## Results for elastic constant C33, Debye temperature and elastic constant C44 of crystals of space group R3m that contain selenium

The following table gives the calculated elastic constant C33, Debye temperature and elastic constant C44 of 9 crystals of space group R3m that contain selenium. The calculations were carried out with LDA in CP2K.

| crystal | C33 (GPa) | elastic Debye temperature (K) | C44 (GPa) |
|---|---|---|---|
| Hg2TeSe | 80.83 | 140.5 | 12.2 |
| Cd2TeSe | 79.19 | 173.4 | 13.3 |
| ZnHgSeS | 122.39 | 208.3 | 19.7 |
| Zn2TeSe | 113.88 | 254.4 | 24.5 |
| GeSnTeSe | 55.47 | 244.6 | 39.6 |
| Ge4TeSe3 | 57.64 | 273.6 | 41.7 |
| Ge4Te3Se | 54.22 | 257.2 | 43.4 |
| GeSe | 65.96 | 295.6 | 47.0 |
| SnPbSeS | 90.70 | 252.3 | 55.3 |

The elastic constant C44 and the Debye temperature are broadly related in the same sense, a higher elastic constant C44 usually going with a higher Debye temperature. An exception is provided by SnPbSeS and Ge4TeSe3. The elastic constant C44 is higher for SnPbSeS, at 55.3 GPa compared with 41.7 GPa, yet the Debye temperature of SnPbSeS is lower, at 252.3 K compared with 273.6 K. Of all entries, the Debye temperature of GeSe is the highest, with 295.6 K. The Debye temperature of Hg2TeSe is the lowest, with 140.5 K.